The table lists the lattice parameter a, density and minimum direct gap of 9 crystals of space group P3m1. I calculated all values with PBEsol+D3(BJ) in SIESTA 5.4.2.

<table>
<tr><th>crystal</th><th>a (Å)</th><th>density (g/cm³)</th><th>minimum direct gap (eV)</th></tr>
<tr><td>Cd8SeS7</td><td>4.12</td><td>5.03</td><td>0.884</td></tr>
<tr><td>HgCdTe2</td><td>4.56</td><td>7.04</td><td>0.155</td></tr>
<tr><td>MgS</td><td>4.00</td><td>2.09</td><td>3.425</td></tr>
<tr><td>AlIn2As3</td><td>4.19</td><td>5.11</td><td>0.343</td></tr>
<tr><td>Cd2HgTe3</td><td>4.52</td><td>6.85</td><td>0.414</td></tr>
<tr><td>MgZn3Se4</td><td>4.03</td><td>4.81</td><td>1.662</td></tr>
<tr><td>AlIn2P3</td><td>4.04</td><td>4.13</td><td>1.369</td></tr>
<tr><td>Zn2SeS</td><td>3.87</td><td>4.86</td><td>1.597</td></tr>
<tr><td>AlInP2</td><td>3.98</td><td>3.75</td><td>1.724</td></tr>
</table>

- The lattice parameter a is largest for HgCdTe2 (4.56 Å) and smallest for Zn2SeS (3.87 Å).
- Where the lattice parameter a is larger, the minimum direct gap is mostly smaller.
- An exception to this is MgS. Its lattice parameter a (4.00 Å) is larger than that of Zn2SeS (3.87 Å), yet its minimum direct gap (3.425 eV) is larger than the 1.597 eV of Zn2SeS.
- The mean lattice parameter a is 4.40 Å for the 3 crystals that contain cadmium and 4.02 Å for all other crystals in the table.